The table lists energy above the bulk, in-plane Young's modulus, mean nearest-neighbour distance and ionisation energy for 6 single layers. All values were calculated with LDA in CP2K 2026.2.

```
crystal,energy above the bulk (J/m²),in-plane Young's modulus (N/m),mean nearest-neighbour distance (Å),ionisation energy (eV)
B4PN3,0.2,217.7,1.5015,5.511
MoSe2,0.2,116.6,2.5092,5.396
MoTe2,0.3,89.0,2.7059,5.099
PbSb2Te4,0.3,83.0,3.0471,5.280
In2TeSe,0.2,49.6,2.7130,5.299
InTe,0.2,46.4,2.7803,5.617
```

The mean nearest-neighbour distance of PbSb2Te4 is 3.0471 Å, the largest here. The mean nearest-neighbour distance of B4PN3 is 1.5015 Å, the smallest here. The in-plane Young's modulus mostly runs against the mean nearest-neighbour distance. A larger mean nearest-neighbour distance tends to mean a lower in-plane Young's modulus. An example that breaks the trend is PbSb2Te4, whose mean nearest-neighbour distance of 3.0471 Å is larger than the 2.7130 Å of In2TeSe, but whose in-plane Young's modulus of 83.0 N/m is higher than the 49.6 N/m of In2TeSe.